Maximum atomic spin moment and maximum atomic orbital moment of point defects in crystals that contain manganese

The table lists maximum atomic spin moment and maximum atomic orbital moment for 8 point defects in crystals that contain manganese. All values were calculated with PBEsol+SOC in VASP 6.6.1. The geometries used here come from a prior r2SCAN relaxation.

```
crystal   crystal structure                             defect  max. spin moment of an atom (μB)  max. orbital moment of an atom (μB)
MgMnTeO6               P312  Mn interstitial, cell of 28 atoms                             2.572                                 0.02
MnB2                 P6/mmm         Mg-doped, cell of 24 atoms                             2.658                                 0.01
MnNiF6                  R-3         Sn-doped, cell of 32 atoms                             2.783                                 0.17
MnRu2Sb             Heusler         Fe-doped, cell of 32 atoms                             3.517                                 0.07
Mn2O3                  Ia-3        O vacancy, cell of 39 atoms                             3.862                                 0.02
MnGa2Se4                I-4                             25% Ge                             4.119                                 0.02
MnCN2                  R-3m          P-doped, cell of 32 atoms                             4.335                                 0.00
Mn3WO6                  R-3         Mo-doped, cell of 40 atoms                             4.370                                 0.04
```

For these crystals, the maximum atomic orbital moment and the maximum atomic spin moment appear unrelated. Mo-doped Mn3WO6 has the largest maximum atomic spin moment in the table, at 4.370 μB. The Mn interstitial in MgMnTeO6 has the smallest, at 2.572 μB.